Crystals that contain niobium: formation energy, volume per atom and net spin moment per atom

This update covers 15 crystals that contain niobium, with the formation energy, volume per atom and net spin moment per atom of each calculated with PBE in VASP.

```
crystal      structure  formation energy (eV/atom)  volume per atom (Å³)  net moment per atom (μB)
Nb3Ni4C7          Cmcm                       0.484                   9.6                       0.0
Ta6NbMn6C8        P6/m                       0.014                  11.3                       0.3
Ta2NbV2CrC4         Pm                      -0.455                  11.5                       0.0
TiNbVO6             Cm                      -2.649                  11.7                       0.2
TiTaNbCo9         Amm2                      -0.217                  11.9                       0.5
SrNbCrPbO6       F-43m                      -2.343                  12.6                       0.3
Nb4Fe5Co3     P6_3/mmc                      -0.149                  13.0                       0.6
NbCr3Rh2C        I-42d                       0.083                  13.3                       0.0
Nb5Mn4P4          I4/m                      -0.795                  13.6                       0.0
Ta2Nb4Mn6Ni       R-3m                      -0.124                  14.2                       0.0
Nb2VRh9       P6_3/mmc                      -0.463                  14.5                       0.0
Nb4Co2B          Fd-3m                      -0.177                  14.7                       0.2
Ta2NbCo2        P4/mbm                      -0.095                  15.2                       0.0
HfNb2Al6Fe2       Pmmn                      -0.327                  15.6                       0.3
TaNb2VS8          Cmmm                      -0.855                  19.9                       0.1
```

At the top end of the volume per atom column is TaNb2VS8 (19.9 Å³), and at the bottom end is Nb3Ni4C7 (9.6 Å³). Knowing the volume per atom of a crystal in this table tells us little about its formation energy. With a volume per atom of 11.5 Å³ for Ta2NbV2CrC4 and 11.7 Å³ for TiNbVO6, the two are close, yet the formation energy is -0.455 eV/atom for Ta2NbV2CrC4 and -2.649 eV/atom for TiNbVO6.